What follows are calculated band gaps for 15 crystals that contain sulfur. I did the calculations in Quantum ESPRESSO at the PBE level. All structures had been relaxed with PBEsol first, and I used them as they were. I added the mean atomic mass for comparison, but it comes straight from the formula rather than from the calculations.

```
crystal,band gap (eV),mean atomic mass (u)
K2BaS2 (P-3m1),2.821,55.93
ZnS (wurtzite),2.292,48.72
Pb2P2S7 (C2),1.687,63.71
Pb6SeS5 (P-6m2),1.262,123.54
Tl3SbS3 (R3m),1.206,118.73
Y8Te3SO8 (P4/mmm),1.081,62.70
MgSnPb3S5 (I4mm),0.459,92.49
CdHgS2 (P3m1),0.267,94.28
La2CuS4 (I4/mmm),0.000,67.09
TiSnS4 (Imma),0.000,49.14
LaCuPS (P4/nmm),0.000,66.37
HgSnPb3S5 (I4mm),0.000,110.12
AlAuSeS (Pmn2_1),0.000,83.75
TaSO (Pmn2_1),0.000,76.34
LaFePS (P4/nmm),0.000,64.45
```

The 3 crystals that contain lanthanum have a mean band gap of 0.000 eV. For the others it is 0.923 eV. I can't find any clear relation between band gap and mean atomic mass in this table.

Keep in mind that PBE usually gives band gaps smaller than the measured values. I should add that these calculations say nothing about whether every one of these crystals can be made. Some are known only on paper.